What follows is a table of 17 crystals that contain mercury. The density of states near the Fermi level and density in it were calculated at the PBE level with VASP. Only the mean atomic mass is not a result of the calculations, since it is just the formula weight divided by the number of atoms.

| crystal | structure | DOS within 0.2 eV of the Fermi level (states/eV per atom) | density (g/cm³) | mean atomic mass (u) |
|---|---|---|---|---|
| HgBi2 | P6/mmm | 0.503 | 11.09 | 206 |
| CdHgO2 | P4/mmm | 0.170 | 9.96 | 86 |
| InHg | WC type | 0.426 | 9.61 | 158 |
| HgPb3Te2S2 | P4/mmm | 0.330 | 7.75 | 143 |
| Mg6HgSn | P4/mmm | 0.421 | 4.36 | 58 |
| Hg2B | rutile | 0.344 | 11.78 | 137 |
| HgZnTe2 | P4/mmm | 0.459 | 8.10 | 130 |
| Sr3Hg | Fm-3m | 0.919 | 4.74 | 116 |
| SrHg2Si2 | Imm2 | 0.307 | 7.57 | 109 |
| KHg4As3 | P4/mmm | 0.359 | 8.18 | 133 |
| Hg2AsCl | P3m1 | 0.174 | 6.55 | 128 |
| HgPtAs2 | R3m | 0.532 | 8.92 | 136 |
| MgHfHg6 | P-6m2 | 0.500 | 13.09 | 176 |
| Hg6AsP | P-6m2 | 0.422 | 10.75 | 164 |
| BaCaHg2O4 | P4/mmm | 0.140 | 7.70 | 80 |
| SrHg2Si2 | I4/mmm | 0.206 | 7.70 | 109 |
| AgAuHg6 | R-3m | 0.321 | 12.20 | 189 |

As a rough rule, crystals with a higher density here also tend to have a higher mean atomic mass, though not in every case. For CdHgO2 and HgPb3Te2S2, the density is 9.96 g/cm³ and 7.75 g/cm³, and the mean atomic mass is 86 u and 143 u. Here the crystal with the higher density has the lower mean atomic mass, against the tendency. The atoms of HgPb3Te2S2 are heavier than those of CdHgO2, yet HgPb3Te2S2 is the less dense of the two. The reason is that they take up more room: 30.6 Å³ per atom against 14.4 Å³. A further case is BaCaHg2O4 against Sr3Hg. With 7.70 g/cm³ against 4.74 g/cm³, BaCaHg2O4 has the higher density, but its mean atomic mass is lower: 80 u against 116 u. The lower density of Sr3Hg comes entirely from the room its atoms occupy. The volume per atom is 40.6 Å³, compared with 17.3 Å³ for BaCaHg2O4, which outweighs the heavier atoms of Sr3Hg. The 3 crystals that contain strontium have a mean density of 6.67 g/cm³, and the rest have a mean of 9.29 g/cm³. With a density of 7.75 g/cm³ for HgPb3Te2S2 and 7.70 g/cm³ for BaCaHg2O4, the two are close in that respect, yet the mean atomic mass is quite different (143 u versus 80 u).